### Calculated lattice parameter a, lattice parameter b and density for crystals of space group Immm that contain rhodium

This entry records lattice parameter a, lattice parameter b and density for 8 crystals of space group Immm that contain rhodium. None of the values are measured: each comes from a PBEsol calculation in GPAW 26.7.0.

<table>
<tr><th>crystal</th><th>a (Å)</th><th>b (Å)</th><th>density (g/cm³)</th></tr>
<tr><td>Al3CoNiRh</td><td>4.1038</td><td>5.801</td><td>6.8</td></tr>
<tr><td>Sc3RhC4</td><td>3.3557</td><td>4.456</td><td>5.2</td></tr>
<tr><td>AlCo2Rh</td><td>2.8359</td><td>4.059</td><td>8.5</td></tr>
<tr><td>Rh2Ir</td><td>2.6895</td><td>3.805</td><td>16.0</td></tr>
<tr><td>PdRh2</td><td>2.7130</td><td>3.804</td><td>12.4</td></tr>
<tr><td>Rh2Ru</td><td>2.6729</td><td>3.778</td><td>12.6</td></tr>
<tr><td>NiRh2</td><td>2.6609</td><td>3.647</td><td>11.6</td></tr>
<tr><td>NiCu2Rh2</td><td>2.6362</td><td>3.636</td><td>10.6</td></tr>
</table>

The lattice parameter a is largest for Al3CoNiRh (4.1038 Å) and smallest for NiCu2Rh2 (2.6362 Å). On the whole, crystals with a larger lattice parameter a also have a larger lattice parameter b. The tendency is not without exceptions. Compare PdRh2 and Rh2Ir. Although PdRh2 has the larger lattice parameter a (2.7130 Å, with 2.6895 Å for Rh2Ir), its lattice parameter b is smaller, at 3.804 Å against 3.805 Å.